Listed below are 7 crystals of space group I4/mmm. Their band gap and longitudinal speed of sound were calculated in the unnamed code with r2SCAN+rVV10.

| crystal | band gap (eV) | longitudinal speed of sound (km/s) |
|---|---|---|
| BaO2 | 2.63 | 4.89 |
| CsAgO | 1.80 | 2.70 |
| Ca4P2O | 1.58 | 7.14 |
| CsAuO | 1.55 | 2.46 |
| Ca4As2O | 1.54 | 6.05 |
| Ca4Sb2O | 1.23 | 5.19 |
| Ca4Bi2O | 1.15 | 4.25 |

No clear link between band gap and longitudinal speed of sound appears here. In Ca4P2O 7.14 km/s, Ca4As2O 6.05 km/s, Ca4Sb2O 5.19 km/s, Ca4Bi2O 4.25 km/s, one element moves down its group and longitudinal speed of sound falls at each step. Longitudinal speed of sound ranges from 2.46 km/s for CsAuO to 7.14 km/s for Ca4P2O.